The table lists lattice parameter a, band gap and density for 7 crystals of space group P6_3/mmc that contain antimony, calculated at the LDA level with GPAW.

<table>
<tr><th>crystal</th><th>a (Å)</th><th>band gap (eV)</th><th>density (g/cm³)</th></tr>
<tr><td>Na3Sb</td><td>5.21</td><td>0.5</td><td>2.905</td></tr>
<tr><td>BaLiSb</td><td>4.82</td><td>0.5</td><td>4.946</td></tr>
<tr><td>BaAuSb</td><td>4.70</td><td>0.0</td><td>8.637</td></tr>
<tr><td>SrAuSb</td><td>4.64</td><td>0.0</td><td>8.521</td></tr>
<tr><td>CaAuSb</td><td>4.59</td><td>0.0</td><td>8.320</td></tr>
<tr><td>Li3Sb</td><td>4.58</td><td>0.4</td><td>3.209</td></tr>
<tr><td>NiSb</td><td>4.24</td><td>0.0</td><td>7.617</td></tr>
</table>

Density and band gap tend to move in opposite directions across the table. BaLiSb and Li3Sb run against this trend. The density of BaLiSb is higher (4.946 g/cm³ against 3.209 g/cm³), but its band gap is larger (0.5 eV against 0.4 eV).